Calculated effective electron mass and minimum direct gap of crystals that contain iodine

Listed here are 7 crystals that contain iodine with their effective electron mass and minimum direct gap. The values were calculated with WC, using FLEUR MaX-R8.1. The geometries were taken from an earlier relaxation with PBEsol. Mean atomic masses are derived from the formulae, not from the calculations.

| crystal | electron mass (mₑ) | mean atomic mass (u) | minimum direct gap (eV) |
|---|---|---|---|
| Ca3AsI3 (Pm-3m) | 0.3 | 82 | 1.2 |
| NaI (rock salt) | 0.3 | 75 | 3.6 |
| Li3ICl2 (I4/mmm) | 0.4 | 36 | 4.8 |
| Cs2RbI3 (I4/mmm) | 0.3 | 122 | 3.9 |
| Tl2ICl (Amm2) | 0.3 | 143 | 1.6 |
| CsKIBr (P4mm) | 0.4 | 95 | 4.1 |
| RbK5I6 (C2/m) | 0.3 | 87 | 3.9 |

At one end of the range stands Li3ICl2, with a minimum direct gap of 4.8 eV. At the other stands Ca3AsI3, with 1.2 eV. On the whole, the effective electron mass is larger where the minimum direct gap is larger.